## Results for films with (0001) faces: band gap, electron affinity and ionisation energy

The table lists band gap, electron affinity and ionisation energy for 7 films with (0001) faces, all calculated with PW91 in GPAW. The structures used here came from an earlier relaxation with PBEsol.

<table>
<tr><th>crystal</th><th>crystal structure</th><th>film</th><th>band gap (eV)</th><th>electron affinity (eV)</th><th>ionisation energy (eV)</th></tr>
<tr><td>SiO2(0001)</td><td>P3_221</td><td>16.4 Å</td><td>3.901</td><td>4.5</td><td>8.4</td></tr>
<tr><td>AlGaO3(0001)</td><td>R-3</td><td>17.7 Å</td><td>3.841</td><td>2.8</td><td>6.7</td></tr>
<tr><td>LiNbO3(0001)</td><td>R-3</td><td>18.9 Å</td><td>3.822</td><td>3.0</td><td>6.9</td></tr>
<tr><td>Si3N4(0001)</td><td>P6_3/m</td><td>5.8 Å</td><td>2.366</td><td>3.9</td><td>6.2</td></tr>
<tr><td>GaInO3(0001)</td><td>R-3</td><td>18.8 Å</td><td>1.767</td><td>4.5</td><td>6.3</td></tr>
<tr><td>In2O3(0001)</td><td>R-3c</td><td>9.7 Å</td><td>1.474</td><td>5.1</td><td>6.6</td></tr>
<tr><td>Ge3N4(0001)</td><td>P6_3/m</td><td>7.7 Å</td><td>0.854</td><td>5.1</td><td>6.0</td></tr>
</table>

Although SiO2(0001) and AlGaO3(0001) were close in band gap (3.901 eV, 3.841 eV), their electron affinity was not: 4.5 eV for SiO2(0001), 2.8 eV for AlGaO3(0001). In most pairs of crystals, the one with the larger band gap had the smaller electron affinity. The comparison of SiO2(0001) with LiNbO3(0001) ran the other way. With 3.901 eV against 3.822 eV, SiO2(0001) had the larger band gap, yet its electron affinity of 4.5 eV was larger than the 3.0 eV of LiNbO3(0001).